**Calculated densities of states near the Fermi level of crystals that contain aluminium**

This table covers 9 crystals that contain aluminium. Their densities of states near the Fermi level were calculated with PBE+SOC using GPAW. Structural relaxation preceded these calculations and was done with PBEsol. Only the formula is needed for the mean atomic mass, which is therefore not a result of the calculations.

```
crystal	structure	mean atomic mass (u)	DOS within 0.2 eV of the Fermi level (states/eV per atom)
Al2AsP	R-3m	40	0.32
YAl2	cubic Laves	48	0.59
Sc2AlAs3	P-6m2	57	0.20
LaAl2	cubic Laves	64	0.63
Y2AlAs3	P-6m2	72	0.20
LuAl2	cubic Laves	76	0.58
AlInB2Sb4	Cm	81	0.12
AlAuSe2	R3m	95	0.17
Lu2AlAs3	P-6m2	100	0.18
```

LaAl2 shows the highest density of states near the Fermi level in the table (0.63 states/eV per atom), while AlInB2Sb4 shows the lowest (0.12 states/eV per atom). The density of states near the Fermi level and the mean atomic mass mostly move in opposite directions in this table. Against the trend, LaAl2 combines a higher density of states near the Fermi level than Al2AsP (0.63 states/eV per atom versus 0.32 states/eV per atom) with a higher mean atomic mass (64 u versus 40 u).